### Log entry: density, formation energy and mean nearest-neighbour distance of crystals of three elements

For 13 crystals of three elements I ran MACE-MPA-0 calculations in MACE to get the density, formation energy and mean nearest-neighbour distance. The values are in the table. I took the mean atomic mass from the formula, not from the calculations.

| crystal | structure | mean atomic mass (u) | density (g/cm³) | formation energy (eV/atom) | mean nearest-neighbour distance (Å) |
|---|---|---|---|---|---|
| Fe3Cu3Sn2 | P-6m2 | 74.4 | 8.63 | 0.10 | 2.5425 |
| Co2NiCu | P-6m2 | 60.0 | 8.93 | 0.07 | 2.4846 |
| Ni3Ag3Sn2 | P-6m2 | 92.1 | 9.49 | 0.06 | 2.7681 |
| Cr2AlSi | P6_3/mmc | 39.8 | 5.32 | 0.02 | 2.5112 |
| Fe6Co5Ni | Pmmm | 57.4 | 8.16 | −0.04 | 2.4708 |
| NiPdAs | P-62m | 80.0 | 9.29 | −0.19 | 2.5238 |
| Al2PtRh | P4/mmm | 88.0 | 10.37 | −1.01 | 2.6262 |
| ZnCuO2 | Cm | 40.2 | 5.52 | −1.02 | 1.9740 |
| ScAlN2 | Pna2_1 | 25.0 | 3.35 | −1.54 | 1.9454 |
| SrPbO3 | cubic perovskite | 68.6 | 7.23 | −1.77 | 2.3209 |
| Ti2Sn3O10 | Cmmm | 40.8 | 5.74 | −2.34 | 2.0017 |
| TiSi3O8 | P3m1 | 21.7 | 1.90 | −2.98 | 1.6333 |
| ZrHf3O8 | C222 | 62.9 | 7.23 | −3.67 | 2.0750 |

Of all rows, Ni3Ag3Sn2 shows the largest mean nearest-neighbour distance, at 2.7681 Å. The smallest mean nearest-neighbour distance belongs to TiSi3O8, at 1.6333 Å. As a rough rule, a higher density comes with a larger mean nearest-neighbour distance in these crystals. Compare ZrHf3O8 and Cr2AlSi. The density of ZrHf3O8 is higher (7.23 g/cm³ against 5.32 g/cm³), and still its mean nearest-neighbour distance is smaller (2.0750 Å against 2.5112 Å).